**Computed minimum direct gap, effective electron mass and density of selected crystals of three elements**

For 13 crystals of three elements, the table lists minimum direct gap, effective electron mass and density as calculated at the PBEsol level in VASP. The mean atomic mass needs no calculation. I derived it from the formula of each crystal.

```
crystal   structure  minimum direct gap (eV)  electron mass (mₑ)  mean atomic mass (u)  density (g/cm³)
Mg7ZnO8        P2/m                      3.7                 0.3                 22.72              4.0
ZrHf3S8        Amm2                      0.7                 0.5                 73.60              6.2
HfSi2C3      P6_3mc                      0.9                 0.7                 45.12              6.2
Ba4ClF7          Pm                      6.1                 0.5                 59.81              5.0
Mg3Zn2O5       Immm                      2.9                 0.3                 28.37              5.0
Y3In4N7        C2/m                      1.3                 0.2                 58.86              7.3
SnSiO4         C2/c                      2.6                 0.5                 35.13              3.2
Ge3PbO8        C2/m                      0.3                 0.2                 46.09              7.3
Mg3Se2S       P-3m1                      2.6                 0.3                 43.82              3.8
Li4HgP2        R-3m                      1.5                 0.4                 41.47              3.7
Hf3TiO8        C222                      3.0                 0.9                 59.28              7.5
Na2BeO2      I4/mmm                      2.5                 0.4                 17.40              2.3
ZrSn3O8          P2                      2.4                 0.3                 47.95              6.6
```

The density ranges from 2.3 g/cm³ for Na2BeO2 to 7.5 g/cm³ for Hf3TiO8. I see a general tendency for mean atomic mass and density to increase together. The tendency does not hold for Ba4ClF7 and Ge3PbO8. Although Ba4ClF7 has the higher mean atomic mass, 59.81 u compared with 46.09 u, its density of 5.0 g/cm³ is lower than the 7.3 g/cm³ of Ge3PbO8. Although Ba4ClF7 has heavier atoms than Ge3PbO8, its density is lower. This follows from the volume per atom, which is 20.03 Å³ for Ba4ClF7 and 10.48 Å³ for Ge3PbO8. The larger volume outweighs the larger mass. ZrHf3S8 and Y3In4N7 likewise go against the tendency. Although ZrHf3S8 has the higher mean atomic mass of the two, at 73.60 u versus 58.86 u for Y3In4N7, its density of 6.2 g/cm³ is lower than that of Y3In4N7, which is 7.3 g/cm³. ZrHf3S8 is less dense than Y3In4N7 even though its atoms are heavier. The reason is that they take up more room, with a volume per atom of 19.75 Å³ against 13.31 Å³, and density is the mean atomic mass divided by the volume per atom. With mean atomic mass values of 59.81 u and 59.28 u, Ba4ClF7 and Hf3TiO8 are almost equal in this respect, yet their density differs clearly: 5.0 g/cm³ against 7.5 g/cm³.